r2SCAN calculations performed in the unnamed code provide the elastic constant C44, elastic constant C12 and c-axis Drude plasma energy of the 17 crystals of space group P3m1 collected here.

| crystal | C44 (GPa) | C12 (GPa) | c-axis Drude plasma energy (eV) |
|---|---|---|---|
| GaCuAg | 22 | 99 | 8.3 |
| TaMoN | 82 | 158 | 7.3 |
| TaNbN | 112 | 130 | 6.9 |
| Al2CuAg | 34 | 86 | 6.4 |
| ZrHf2CN2 | 193 | 131 | 6.0 |
| TiTaMo | 90 | 174 | 5.8 |
| TaWMoP3 | 191 | 131 | 5.2 |
| Cu2AgRu | 41 | 176 | 5.1 |
| TaWMoAs3 | 169 | 113 | 4.9 |
| TaWMoN3 | 127 | 181 | 4.5 |
| AgRh2Ru | 46 | 156 | 4.2 |
| Zr2HfC2N | 188 | 121 | 4.0 |
| AgPt2Ru | 36 | 173 | 3.8 |
| Al2RhIr | 35 | 108 | 3.6 |
| TiMoGe | 45 | 128 | 3.5 |
| TiCuAg | 38 | 86 | 3.2 |
| Zr2MoC2N | 178 | 147 | 2.3 |

C-axis Drude plasma energy and elastic constant C12 do not appear to be related in any clear way here. Down the group, the c-axis Drude plasma energy does not change monotonically: TaWMoN3 4.5 eV, TaWMoP3 5.2 eV, TaWMoAs3 4.9 eV.